Outward shift of the neighbours, defect formation energy, maximum shift of a host atom and maximum atomic spin moment, point defects in crystals that contain sodium

The table lists outward shift of the neighbours, defect formation energy, maximum shift of a host atom and maximum atomic spin moment for 8 point defects in crystals that contain sodium. All values are calculated with PBEsol in VASP.

```
crystal    crystal structure                                             defect  mean outward shift of neighbours (Å)  defect formation energy (eV)  max. shift of a host atom (Å)  max. spin moment of an atom (μB)
NaI                rock salt                        I vacancy, cell of 31 atoms                                −0.078                           0.8                           0.08                              0.01
NaRhO2                  R-3m                       Na vacancy, cell of 27 atoms                                 0.042                           2.0                           0.09                              0.10
NaHO                    Pbcm                        H vacancy, cell of 23 atoms                                 0.145                           2.9                           0.21                              0.64
NaAs3H2O9                P-1          H vacancy (site 2 of 2), cell of 29 atoms                                 0.007                           3.4                           0.09                              0.41
NaLiTa2O6                 R3                       Li vacancy, cell of 39 atoms                                 0.113                           4.9                           0.15                              0.07
K2NaAlF6               Fm-3m                        K vacancy, cell of 39 atoms                                 0.102                           6.5                           0.12                              0.04
Na3BiO4                 P2/c                       Bi vacancy, cell of 31 atoms                                 0.258                          10.4                           0.32                              0.83
NaLiNb2O6                 R3  Li-on-Nb antisite (site 1 of 2), cell of 40 atoms                                 0.099                          12.3                           0.40                              0.65
```

Crystals with a larger outward shift of the neighbours mostly have a larger maximum shift of a host atom. For the H vacancy in NaHO the outward shift of the neighbours is larger than for the Li-on-Nb antisite in NaLiNb2O6 (0.145 Å, 0.099 Å), but the maximum shift of a host atom is smaller (0.21 Å, 0.40 Å). The largest outward shift of the neighbours belongs to the Bi vacancy in Na3BiO4 at 0.258 Å, the smallest outward shift of the neighbours to the I vacancy in NaI at −0.078 Å.

Neutral defects only, with energies taken relative to the pure elements as the source and sink of atoms.